This table holds the band gaps that I calculated for 13 crystals of two elements. The calculations were done with HSE06@PBE in GPAW 26.7.0. All structures used here had first been relaxed with PBE. The mean atomic mass is not a result of the calculations. It follows directly from the formula.

```
crystal	structure	mean atomic mass (u)	band gap (eV)
ZnCl2	rutile	45.4	4.35
SnO2	Pna2_1	50.2	3.70
CaS	rock salt	36.1	3.62
Na2O	Pnma	20.7	3.29
BaSe	rock salt	108.2	2.81
SnC7	P-43m	25.3	2.41
AgBr	rock salt	93.9	1.95
As2O3	P-3m1	39.6	1.79
SeO3	Pnma	31.7	1.76
AlP	R-3m	29.0	1.30
Si5Ge	I-4m2	35.5	1.13
NaSb	P2_1/c	72.4	0.79
SiSn	P-6m2	73.4	0.48
```

Comparing the band gap with the mean atomic mass, I find no consistent pattern. I find the largest band gap for ZnCl2 (4.35 eV) and the smallest for SiSn (0.48 eV).